The table below gives the electron affinity, surface energy, minimum direct gap and mean nearest-neighbour distance of 12 films with (100) faces. All values come from PBEsol calculations carried out in VASP.

| crystal | crystal structure | film | electron affinity (eV) | surface energy (J/m²) | minimum direct gap (eV) | mean nearest-neighbour distance (Å) |
|---|---|---|---|---|---|---|
| GaAlSb2(100) | P-4m2 | 15.2 Å | 4.228 | 0.609 | 0.6 | 2.65 |
| MgTaNbO6(100) | P-42_1m | 7.1 Å | 5.172 | 1.109 | 2.8 | 1.91 |
| Ga3As2P(100) | Imm2 | 3.9 Å | 3.741 | 0.602 | 1.8 | 2.34 |
| AlGa4AsP4(100) | Imm2 | 5.8 Å | 5.093 | 0.911 | 0.7 | 2.35 |
| YSc2InN4(100) | I4/mmm | 7.0 Å | 2.815 | 1.081 | 1.0 | 2.25 |
| MgPbO2(100) | P4/nmm | 8.0 Å | 3.164 | 0.753 | 1.8 | 2.11 |
| HfCdAs2O8(100) | I-4m2 | 10.3 Å | 4.977 | 0.509 | 2.8 | 1.79 |
| AlGa2P3(100) | I-4m2 | 5.8 Å | 5.156 | 0.974 | 0.6 | 2.34 |
| Zn2GeSn2O8(100) | C2/m | 5.2 Å | 4.919 | 0.294 | 2.3 | 1.93 |
| GaCu2BS4(100) | I-4 | 5.1 Å | 4.691 | 0.904 | 1.3 | 2.00 |
| MgCd2Se3(100) | I-4m2 | 10.7 Å | 4.237 | 0.397 | 1.6 | 2.57 |
| NaNO2(100) | Imm2 | 7.1 Å | 3.232 | 0.183 | 2.5 | 1.54 |

The mean nearest-neighbour distance hardly separates Ga3As2P(100) from AlGa4AsP4(100) (2.34 Å against 2.35 Å), but the minimum direct gap does: 1.8 eV for Ga3As2P(100), 0.7 eV for AlGa4AsP4(100). Crystals with a larger mean nearest-neighbour distance mostly have a smaller minimum direct gap. Compare Ga3As2P(100) with GaCu2BS4(100). The mean nearest-neighbour distance of Ga3As2P(100) is larger (2.34 Å against 2.00 Å), while its minimum direct gap is larger (1.8 eV against 1.3 eV).